What this table holds is the formation energy and lattice parameter a of 11 crystals of space group P4mm that contain oxygen. None of it is measured: every value comes from rev-vdW-DF2 calculations run in VASP 6.6.1.

| crystal | formation energy (eV/atom) | a (Å) |
|---|---|---|
| TlAuO2 | -0.2526 | 4.2168 |
| ZnCuSnO3 | -1.0320 | 3.8777 |
| Zn3CuGe2O6 | -1.0644 | 3.8662 |
| MnGeO2 | -1.1714 | 3.8236 |
| CuSn3O4 | -1.2134 | 3.8445 |
| Sn5PbO6 | -1.4147 | 3.8710 |
| Mg2CdCuO4 | -1.6115 | 3.8546 |
| LiGaO2 | -1.6753 | 3.7917 |
| MgGeO3 | -2.0509 | 3.4933 |
| Ti2GePbO6 | -2.4477 | 3.8069 |
| MgTiO3 | -2.9507 | 3.7012 |

TlAuO2 comes out with the largest lattice parameter a in the table, 4.2168 Å, while MgGeO3 has the smallest, 3.4933 Å. There is a tendency here: where the lattice parameter a is larger, the formation energy is usually higher too. An exception is Sn5PbO6: its lattice parameter a is larger than that of MnGeO2 (3.8710 Å against 3.8236 Å), yet its formation energy is lower (-1.4147 eV/atom against -1.1714 eV/atom). The 3 crystals that contain magnesium have a mean lattice parameter a of 3.6830 Å, while the others average 3.8873 Å.

Some of these crystals exist only on paper, and calculations of this kind don't show whether all of them can be made.